# Crystals that contain rubidium: effective electron mass, mean nearest-neighbour distance, band gap and effective hole mass

The table lists the effective electron mass, mean nearest-neighbour distance, band gap and effective hole mass of 10 crystals that contain rubidium, calculated with LDA in SIESTA 5.4.2.

| crystal | structure | electron mass (mₑ) | mean nearest-neighbour distance (Å) | band gap (eV) | hole mass (mₑ) |
|---|---|---|---|---|---|
| RbNaPb2I6 | P4/mmm | 0.13 | 3.341 | 1.0 | 0.1 |
| RbInTe2 | I4/mcm | 0.25 | 3.025 | 0.9 | 0.6 |
| RbBiS2 | R-3m | 0.22 | 2.942 | 1.3 | 0.8 |
| RbH | rock salt | 0.39 | 2.905 | 2.4 | 0.7 |
| Rb2TeBr5Cl | I4mm | 0.30 | 2.883 | 1.5 | 1.1 |
| Rb3Ge3I6Br2Cl | Cm | 0.10 | 2.868 | 0.4 | 0.1 |
| Rb2TeBr3Cl3 | Fmm2 | 0.34 | 2.831 | 1.6 | 1.1 |
| RbNaPb2F6 | P4/mmm | 0.45 | 2.457 | 2.3 | 1.1 |
| Rb3TaNb2O9 | Cm | 0.50 | 2.103 | 1.8 | 1.8 |
| RbMgBO3 | P6_3/mmc | 0.41 | 1.734 | 4.3 | 1.4 |

The mean nearest-neighbour distance ranges from 1.734 Å for RbMgBO3 to 3.341 Å for RbNaPb2I6. Mean nearest-neighbour distance and effective hole mass mostly change in opposite directions, with larger mean nearest-neighbour distances going along with smaller effective hole masses.

Compare RbBiS2 and Rb3Ge3I6Br2Cl. With 2.942 Å, the mean nearest-neighbour distance of RbBiS2 is larger than the 2.868 Å of Rb3Ge3I6Br2Cl, yet its effective hole mass, 0.8 mₑ, is larger than 0.1 mₑ. Similar mean nearest-neighbour distance does not mean similar effective hole mass: Rb2TeBr5Cl and Rb3Ge3I6Br2Cl have mean nearest-neighbour distances of 2.883 Å and 2.868 Å, yet effective hole masses of 1.1 mₑ and 0.1 mₑ.

LDA tends to give band gaps below the measured values.